# Table of electron affinity, minimum direct gap and ionisation energy for films that contain oxygen

Listed here are 12 films that contain oxygen with their electron affinity, minimum direct gap and ionisation energy. These are calculated values, obtained with AM05 in SIESTA, not measurements. Before these calculations, the structures had been relaxed with another method, r2SCAN.

```
crystal        crystal structure    film  electron affinity (eV)  minimum direct gap (eV)  ionisation energy (eV)
LaLuO3(11-20)               P3m1   7.5 Å                     0.7                      3.5                    3.90
Ba2YNbO6(110)              Fm-3m  11.9 Å                     2.1                      2.9                    4.93
Ta2O5(010)                  Pmmn   6.5 Å                     3.7                      2.8                    5.42
Y2Si2O7(010)              P2_1/c   5.4 Å                     2.0                      3.9                    5.86
Zn3SO2(110)               Cmc2_1   5.1 Å                     3.9                      2.3                    6.17
SiO2(001)                   C2/c  13.7 Å                     4.7                      2.0                    6.69
WO3(11-20)                P6/mmm   8.7 Å                     6.2                      0.7                    6.73
TiGeO4(001)               P2_1/c   4.9 Å                     4.5                      2.4                    6.74
LiNbO3(11-20)                R3c  10.3 Å                     3.7                      3.1                    6.77
ZrTiO4(010)               P2_1/m   5.8 Å                     3.3                      4.0                    7.31
GeSnO4(100)                I-4m2   3.9 Å                     5.1                      2.3                    7.37
SiGeO4(001)               P2_1/c   4.7 Å                     3.6                      4.3                    7.81
```

Among these crystals the minimum direct gap is largest for SiGeO4(001) and smallest for WO3(11-20), with values of 4.3 eV and 0.7 eV. As a rule, crystals with a larger electron affinity have a smaller minimum direct gap, though the tendency is not strict. One exception is SiGeO4(001). Its electron affinity is larger than that of LaLuO3(11-20) (3.6 eV against 0.7 eV), yet its minimum direct gap is larger (4.3 eV against 3.5 eV).